Below are the lattice parameter a, Fermi velocity and maximum zone-centre phonon frequency without LO shift of 10 crystals with the rock-salt structure, each obtained from a PBEsol calculation in CP2K.

| crystal | a (Å) | mean Fermi velocity (×10⁵ m/s) | max. phonon at Γ, no LO shift (cm⁻¹) |
|---|---|---|---|
| TaO | 4.4299 | 8.4 | 162.16 |
| GeC | 4.3946 | 7.0 | 164.20 |
| ScBi | 5.9887 | 6.5 | 191.77 |
| TaGe | 5.2250 | 6.1 | 243.74 |
| VO | 4.1391 | 4.5 | 248.40 |
| CdO | 4.7203 | 2.5 | 250.44 |
| SiC | 4.0527 | 5.2 | 409.77 |
| NbC | 4.4505 | 8.3 | 541.04 |
| TaC | 4.4333 | 9.8 | 570.52 |
| VC | 4.1288 | 4.8 | 571.01 |

Of all entries, TaC shows the highest Fermi velocity (9.8 ×10⁵ m/s) and CdO the lowest Fermi velocity (2.5 ×10⁵ m/s). No clear relation between the Fermi velocity and the lattice parameter a is seen in this table. Down the group, in the series VC 4.8 ×10⁵ m/s, NbC 8.3 ×10⁵ m/s, TaC 9.8 ×10⁵ m/s, the Fermi velocity increases step by step. Mean Fermi velocity: 8.1 ×10⁵ m/s for the 3 crystals that contain tantalum, 5.5 ×10⁵ m/s for the rest.